Minimum optical phonon frequency and elastic constant C44 for a set of crystals of space group P3m1

For 13 crystals of space group P3m1, the minimum optical phonon frequency and elastic constant C44 were calculated with SevenNet-l3i5 using SevenNet, and the results are collected in the following table.

\begin{tabular}{lrr}
\hline
crystal & min. optical phonon at Γ (cm⁻¹) & C44 (GPa) \\
\hline
Co2NiRh & 83 & 66.0 \\
ZrTaNb2N4 & 92 & 146.9 \\
Si5SnPbC5 & 33 & 27.3 \\
Zn4Te3Se & 33 & 17.0 \\
Cd2SeS & 39 & 12.9 \\
Si5Sn & 76 & 33.6 \\
LiSbTeSe & 50 & 9.8 \\
ZrHfTaN3 & 79 & 119.6 \\
Si5Ge6Sn & 35 & 24.5 \\
Si5GeSnC5 & 67 & 63.0 \\
TaSi7Ge4C4 & 11 & 5.5 \\
AuPdSnSb & 39 & 15.7 \\
LiGaS2 & 24 & 4.6 \\
\hline
\end{tabular}

In most cases, a crystal with a higher minimum optical phonon frequency also has a higher elastic constant C44. For LiSbTeSe and Si5SnPbC5 the tendency does not hold. With 50 cm⁻¹, the minimum optical phonon frequency of LiSbTeSe is higher than the 33 cm⁻¹ of Si5SnPbC5, yet its elastic constant C44, 9.8 GPa, is lower than 27.3 GPa. ZrTaNb2N4 has the highest elastic constant C44 in the table, 146.9 GPa, and LiGaS2 the lowest elastic constant C44, 4.6 GPa. A mean elastic constant C44 of 90.7 GPa is found for the 3 crystals that contain tantalum, compared with 27.4 GPa for the others.